Crystals that contain mercury: Young's modulus, maximum zone-centre phonon frequency without LO shift, bulk modulus and density

We calculated the Young's modulus, maximum zone-centre phonon frequency without LO shift, bulk modulus and density of 17 crystals that contain mercury with SevenNet-0, using SevenNet 0.13.0. The results are given in the table.

\begin{tabular}{lrrrr}
\hline
crystal & Young's modulus (GPa) & max. phonon at Γ, no LO shift (cm⁻¹) & bulk modulus (GPa) & density (g/cm³) \\
\hline
Hg6Te3SeS2 (P31m) & 17.0 & 226 & 36.3 & 7.334 \\
CoHgPb4 (I422) & 17.1 & 154 & 49.0 & 11.613 \\
ZnHg2PbTe4 (Pmm2) & 20.3 & 156 & 32.4 & 6.592 \\
Cs2HgPbBr6 (P4/mmm) & 20.6 & 134 & 21.4 & 4.778 \\
Hg5Te3Se2 (Cm) & 22.4 & 148 & 35.3 & 7.425 \\
LiHg5O3F5 (R3m) & 23.1 & 458 & 49.7 & 8.464 \\
Ca2Hg3Si (R-3m) & 26.0 & 183 & 43.1 & 8.084 \\
Mg2Hg2Te3Se (Pm) & 29.0 & 255 & 36.7 & 5.567 \\
Mg7HgTe8 (Pm) & 32.0 & 259 & 35.7 & 4.149 \\
Cu2HgSiTe3S (Cm) & 32.9 & 469 & 40.9 & 6.046 \\
ZnBeHg2Te4 (Pmm2) & 33.5 & 407 & 39.7 & 6.625 \\
MgHg3Se2S2 (Amm2) & 34.5 & 279 & 44.7 & 6.293 \\
MgHgO2 (Pmn2\_1) & 65.7 & 518 & 91.8 & 7.131 \\
Zn4HgS5 (R3m) & 67.2 & 304 & 64.1 & 4.812 \\
LaNiHgSi (Cmmm) & 73.4 & 380 & 81.3 & 8.446 \\
Be3HgS4 (P3m1) & 83.1 & 636 & 67.9 & 4.345 \\
Mg6HgO7 (I4/mmm) & 166.6 & 597 & 149.5 & 5.073 \\
\hline
\end{tabular}

Of all entries, Mg6HgO7 has the highest bulk modulus (149.5 GPa). Cs2HgPbBr6 has the lowest (21.4 GPa). The bulk modulus tends to be higher in crystals whose maximum zone-centre phonon frequency without LO shift is higher. The tendency does not hold for Mg7HgTe8 and CoHgPb4. Although the maximum zone-centre phonon frequency without LO shift of Mg7HgTe8 is higher (259 cm⁻¹ against 154 cm⁻¹), its bulk modulus is lower (35.7 GPa against 49.0 GPa). Cu2HgSiTe3S and Zn4HgS5 likewise depart from the trend. Of the two, Cu2HgSiTe3S has the higher maximum zone-centre phonon frequency without LO shift (469 cm⁻¹ and 304 cm⁻¹). The bulk modulus of Cu2HgSiTe3S (40.9 GPa) is nonetheless lower than that of Zn4HgS5 (64.1 GPa). For the 3 crystals that contain oxygen, the mean bulk modulus is 97.0 GPa, against 44.9 GPa for the rest.